Crystals that contain selenium: band gaps

The table lists the band gaps of 11 crystals that contain selenium, calculated with HSE03 in VASP 6.6.1. The geometries come from a prior relaxation with PBEsol. The mean atomic mass is not a calculated result. It follows from the chemical formula.

| crystal | mean atomic mass (u) | band gap (eV) |
|---|---|---|
| SiSe2 (I-42d) | 62.0 | 3.04 |
| Na3AsSe3 (P2_13) | 54.4 | 2.68 |
| TaAg3Te2Se2 (Cmm2) | 114.7 | 1.80 |
| Sb2Se5 (Fdd2) | 91.2 | 1.61 |
| TaAu3Te2Se2 (Cmm2) | 148.1 | 1.32 |
| Zn2Cd2Te2SeS (Pm) | 90.2 | 0.92 |
| HgPbSeS (P3m1) | 129.7 | 0.86 |
| BePbSeS (P3m1) | 81.8 | 0.78 |
| Pb5TeSe2S2 (R-3m) | 138.6 | 0.64 |
| Ge2SnTe2Se (Cm) | 99.7 | 0.36 |
| Mg3SeO2 (P-3m1) | 30.6 | 0.00 |

The largest band gap belongs to SiSe2 with 3.04 eV, the smallest band gap to Mg3SeO2 with 0.00 eV. Compared crystal by crystal, band gap and mean atomic mass follow no recognizable pattern.

Whether every crystal listed here can actually be made is not settled by these calculations. Some of them are known only on paper.